Calculated Fermi velocity and mean nearest-neighbour distance of crystals that contain titanium

The table collects calculated Fermi velocity and mean nearest-neighbour distance for 8 crystals that contain titanium. The method was rev-vdW-DF2, and the program VASP 6.6.1. Unlike the other columns, the mean atomic mass was not calculated but taken from the formula.

```
crystal             mean atomic mass (u)  mean Fermi velocity (×10⁵ m/s)  mean nearest-neighbour distance (Å)
TiInNi2 (Heusler)                   70.0                           2.846                                2.634
TiGaNi2 (Heusler)                   58.7                           2.848                                2.534
Ti2NiMo (P4/mmm)                    62.6                           2.885                                2.658
TiS2 (R-3m)                         37.3                           2.961                                2.419
TiZn3 (Fm-3m)                       61.0                           3.450                                2.666
TiZn3 (Cu3Au type)                  61.0                           3.470                                2.755
TiAl (P-3m1)                        37.4                           3.743                                2.782
TiTaSi2 (P-6m2)                     71.2                           6.242                                2.662
```

- No crystal in the table exceeds TiTaSi2 in Fermi velocity, which reaches 6.242 ×10⁵ m/s there, and none falls below TiInNi2, at 2.846 ×10⁵ m/s.
- As a rule, though not always, the crystals whose Fermi velocity is higher are also those whose mean nearest-neighbour distance is larger.
- An exception is TiS2: its Fermi velocity is higher than that of TiInNi2 (2.961 ×10⁵ m/s against 2.846 ×10⁵ m/s), yet its mean nearest-neighbour distance is smaller (2.419 Å against 2.634 Å).
- Among the crystals listed, 3 contain nickel. Their Fermi velocity averages 2.860 ×10⁵ m/s, compared with 3.973 ×10⁵ m/s for the others.